The density and mean nearest-neighbour distance in this table were calculated for 13 crystals that contain tungsten with CHGNet 0.3.0+D3(BJ). The calculations were run in the chgnet package.

```
crystal,structure,density (g/cm³),mean nearest-neighbour distance (Å)
WMo3S8,Pmm2,5.742,2.40
W2SeS3,C2/m,8.239,2.43
WSeS,R3m,8.827,2.45
WSeS,P6_3mc,8.756,2.46
WSeS,P-6m2,8.664,2.47
W2Se3S,Cm,9.110,2.47
WMoSe2S2,P-6m2,7.429,2.48
WMoSe3S,P3m1,7.911,2.49
W2Se3S,P3m1,9.082,2.50
W2Mo2Se7S,Cm,8.103,2.50
WMoSe4,C2/m,8.287,2.53
WMoSe4,Pmmn,8.287,2.53
WMoSe4,P-6m2,8.285,2.54
```

In this table, the density and the mean nearest-neighbour distance show no clear relation to each other. Calculations of this kind do not show whether all of these crystals can be made, and some of them exist only on paper.